The table below lists the surface energy, ionisation energy and band gap of 8 films that contain germanium, calculated with PBE in GPAW 26.7.0.

```
crystal	crystal structure	film	surface energy (J/m²)	ionisation energy (eV)	band gap (eV)
BeGeAs2(11-20)	R3m	9.7 Å	0.7	5.0	0.22
ZnGeAs2(110)	I-42d	8.1 Å	0.6	4.9	0.44
GeSnTeSe(11-20)	R3m	6.3 Å	0.3	4.7	0.54
Mg2Ge(111)	antifluorite	7.4 Å	0.6	3.4	0.68
Si6GeC(11-20)	P3m1	3.7 Å	0.6	5.1	0.76
Si2GeC(100)	Pmn2_1	3.4 Å	0.8	4.9	0.80
GeSnSe2(11-20)	R3m	8.2 Å	0.2	4.8	0.87
GeSnO4(001)	P2_1/c	10.3 Å	1.3	7.2	1.05
```

GeSnO4(001) shows the largest band gap, 1.05 eV, whereas BeGeAs2(11-20) shows the smallest, 0.22 eV. No clear relation between the band gap and the ionisation energy is apparent in this table.